**Results for crystals of space group Cmmm: density of states near the Fermi level, band gap, mean nearest-neighbour distance and minimum optical phonon frequency**

We calculated the density of states near the Fermi level, band gap, mean nearest-neighbour distance and minimum optical phonon frequency of 10 crystals of space group Cmmm with PBEsol in Quantum ESPRESSO 7.5 and give the results in the table.

| crystal | DOS within 0.2 eV of the Fermi level (states/eV per atom) | band gap (eV) | mean nearest-neighbour distance (Å) | min. optical phonon at Γ (cm⁻¹) |
|---|---|---|---|---|
| Al3Pt5 | 0.31 | 0.0 | 2.60 | 44.9 |
| MgHg3O4 | 0.12 | 0.0 | 2.22 | -213.5 |
| TaAl6W | 0.36 | 0.0 | 2.69 | 68.9 |
| Al4Ni3Ag | 0.33 | 0.0 | 2.52 | 84.4 |
| Ta3VC4 | 0.37 | 0.0 | 2.17 | 69.3 |
| Al3Pd5 | 0.35 | 0.0 | 2.58 | 53.6 |
| WMo | 0.54 | 0.0 | 2.72 | 144.4 |
| RuGeO4 | 0.52 | 0.0 | 1.92 | 144.6 |
| Ni3Pd | 1.63 | 0.0 | 2.53 | 112.8 |
| NbAl | 0.46 | 0.0 | 2.80 | 171.8 |

No crystal here has a minimum optical phonon frequency above that of NbAl, which is 171.8 cm⁻¹, and none has one below that of MgHg3O4, which is -213.5 cm⁻¹. Sorting by density of states near the Fermi level roughly sorts by minimum optical phonon frequency as well, in the same direction. Compare Ni3Pd and NbAl: the density of states near the Fermi level is 1.63 states/eV per atom for Ni3Pd and 0.46 states/eV per atom for NbAl, while the minimum optical phonon frequency is 112.8 cm⁻¹ and 171.8 cm⁻¹. So here the higher density of states near the Fermi level goes with the lower minimum optical phonon frequency. Negative entries in the phonon table are the usual way of writing imaginary frequencies. An imaginary frequency means the structure, as given, is not stable.